# Calculated mean nearest-neighbour distance and density for crystals that contain lithium

Using VASP and SCAN0, the mean nearest-neighbour distance and density were calculated for 7 crystals that contain lithium, as listed in the table below. Keep in mind that the mean atomic mass comes straight from the formula, not from the calculations.

| crystal | mean nearest-neighbour distance (Å) | density (g/cm³) | mean atomic mass (u) |
|---|---|---|---|
| Li2AgPSe4 (I-42m) | 2.3346 | 4.26 | 59 |
| LiAgS (half-Heusler) | 2.5725 | 4.65 | 49 |
| Li2GeTe3 (Imm2) | 2.6027 | 4.36 | 78 |
| LiAgSe (half-Heusler) | 2.6581 | 5.56 | 65 |
| Li2SnTe3 (Imm2) | 2.7194 | 4.44 | 86 |
| LiAgTe (half-Heusler) | 2.7942 | 5.99 | 81 |
| LiPbBr3 (cubic perovskite) | 3.1756 | 3.74 | 91 |

A higher mean atomic mass tends to come with a larger mean nearest-neighbour distance in this table. It does not hold for Li2AgPSe4 and LiAgS. Here the crystal with the higher mean atomic mass, Li2AgPSe4 (59 u against 49 u), is also the one whose mean nearest-neighbour distance is smaller (2.3346 Å against 2.5725 Å).